### Calculated outward shift of the neighbours and maximum shift of a host atom of nitrogen vacancies in crystals that contain nitrogen

Calculated values of outward shift of the neighbours and maximum shift of a host atom are given below for 8 nitrogen vacancies in crystals that contain nitrogen. All were obtained with MACE-MPA-0 using MACE.

\begin{tabular}{lrrrr}
\hline
crystal & crystal structure & defect & mean outward shift of neighbours (Å) & max. shift of a host atom (Å) \\
\hline
HfN & rock salt & N vacancy, cell of 31 atoms & 0.02 & 0.023 \\
Si3N4 & P6\_3/m & N vacancy (site 1 of 2), cell of 41 atoms & -0.05 & 0.054 \\
MoN & P6\_3/mmc & N vacancy, cell of 31 atoms & -0.07 & 0.088 \\
ScAlN2 & Pmn2\_1 & N vacancy (next to 3 Al and 1 Sc), cell of 31 atoms & -0.02 & 0.157 \\
Si5Ge7N16 & P1 & N vacancy (site 16 of 16), cell of 27 atoms & -0.11 & 0.210 \\
Ga5InN6 & P3m1 & N vacancy (site 5 of 6), cell of 35 atoms & -0.12 & 0.257 \\
ZnSiN2 & R3m & N vacancy (next to 1 Si), cell of 27 atoms & -0.11 & 0.285 \\
Al3Ga2InN6 & P1 & N vacancy (site 4 of 6), cell of 35 atoms & -0.10 & 0.294 \\
\hline
\end{tabular}

Crystals with a larger maximum shift of a host atom tend to have a smaller outward shift of the neighbours. Against this trend, the outward shift of the neighbours of the N vacancy in Al3Ga2InN6 (-0.10 Å) is larger than that of the N vacancy in Ga5InN6 (-0.12 Å), even though the maximum shift of a host atom of the N vacancy in Al3Ga2InN6 (0.294 Å) is larger than that of the N vacancy in Ga5InN6 (0.257 Å). The largest outward shift of the neighbours in the table is found for the N vacancy in HfN (0.02 Å), the smallest for the N vacancy in Ga5InN6 (-0.12 Å).